Results for crystals of space group Cm: minimum direct gaps

Using GPAW with PBE, I calculated the minimum direct gaps of 17 crystals of space group Cm, as listed below. The geometries came from an earlier relaxation with PBEsol. I took the mean atomic mass directly from the formula, as it did not come out of the calculations.

```
crystal      minimum direct gap (eV)  mean atomic mass (u)
AlIn3O6                        1.338                  46.7
YAl2InO6                       3.242                  35.4
Ga2InP3                        1.178                  57.9
Mg2ZnHgSe4                     0.992                  78.8
Bi3SbTe4Se2                    0.192                 141.7
K3Na3Cu6As4                    0.756                  54.2
Si3PbC4                        1.628                  42.4
Si2Sn                          0.499                  58.3
Ge2TeS                         0.466                  76.2
Na2IBrO6                       3.951                  34.9
Y3Sc2Al3N8                     0.847                  34.4
ZnCd3Se4                       0.728                  89.8
Zn3CdO4                        0.354                  46.6
Mg2ZnHgS4                      1.589                  55.4
Si3SnC4                        2.328                  31.4
Mg2ZnHgTe4                     0.952                 103.1
AlGaB2N4                       4.008                  21.8
```

There was a general tendency for a higher mean atomic mass to go with a smaller minimum direct gap. This did not hold for Mg2ZnHgSe4 compared with Zn3CdO4. With a higher mean atomic mass of 78.8 u against 46.6 u, Mg2ZnHgSe4 still had a larger minimum direct gap, 0.992 eV against 0.354 eV. I split the table into the 4 crystals that contain aluminium and the remainder. The mean minimum direct gap was 2.359 eV for the first group and 1.201 eV for the second.